We calculate the density, mean nearest-neighbour distance and Fermi velocity of 6 crystals that contain cobalt with rVV10, using VASP, and collect the values in the table below.

```
crystal	structure	density (g/cm³)	mean nearest-neighbour distance (Å)	mean Fermi velocity (×10⁵ m/s)
InCo2Ni	I4/mmm	9.018	2.6347	2.22
CoSn	NiAs type	8.381	2.6203	3.10
NbCoSb	half-Heusler	8.267	2.6133	1.95
CoNi	R-3m	8.851	2.4916	3.24
CoSi2	fluorite	4.885	2.3336	7.26
CoBN2	P-6m2	3.610	1.6384	5.56
```

The table shows a general tendency for the Fermi velocity to decrease as the mean nearest-neighbour distance increases, although not in every case. An exception is InCo2Ni: its mean nearest-neighbour distance of 2.6347 Å is larger than that of NbCoSb (2.6133 Å), while its Fermi velocity of 2.22 ×10⁵ m/s is higher than that of NbCoSb (1.95 ×10⁵ m/s). The Fermi velocity is highest for CoSi2, at 7.26 ×10⁵ m/s, and lowest for NbCoSb, at 1.95 ×10⁵ m/s.